## Calculated change in volume per atom and distance to the site's neighbours of point defects in crystals that contain antimony

The table lists the change in volume per atom and distance to the site's neighbours of 9 point defects in crystals that contain antimony. All values were calculated with PET-MAD-S 1.6 in UPET 0.3.1.

```
crystal,crystal structure,defect,change in volume (%),mean distance to neighbours (Å)
LaPd2Sb2,P4/nmm,"Y-doped, cell of 30 atoms",-0.490,3.57
Ti3Sb,Pm-3n,12.5% Cd,-0.131,2.90
Al2SbAs,R3m,"Pb-doped, cell of 28 atoms",2.039,2.80
CuSbS2,Pnma,"Pb-doped, cell of 32 atoms",1.213,2.75
NiCuSb2,P-3m1,11.1% Al,1.977,2.71
ZnSnSb2,I-42d,12.5% Al,-1.305,2.68
GaIn2SbAs2,P3m1,"Mg-doped, cell of 24 atoms",-0.871,2.62
Ga3Sb2As,P3m1,"P-doped, cell of 24 atoms",-3.029,2.42
Cu3SbSe4,I-42m,"Mo-doped, cell of 32 atoms",-1.560,2.39
```

Of all entries, Pb-doped Al2SbAs has the largest change in volume per atom (2.039 %) and P-doped Ga3Sb2As the smallest change in volume per atom (-3.029 %). There is a clear tendency here. Where the change in volume per atom is larger, the distance to the site's neighbours is usually larger too. NiCuSb2 with 11.1% Al and Y-doped LaPd2Sb2 go against this. NiCuSb2 with 11.1% Al has the larger change in volume per atom (1.977 % against -0.490 %), yet its distance to the site's neighbours is smaller (2.71 Å against 3.57 Å).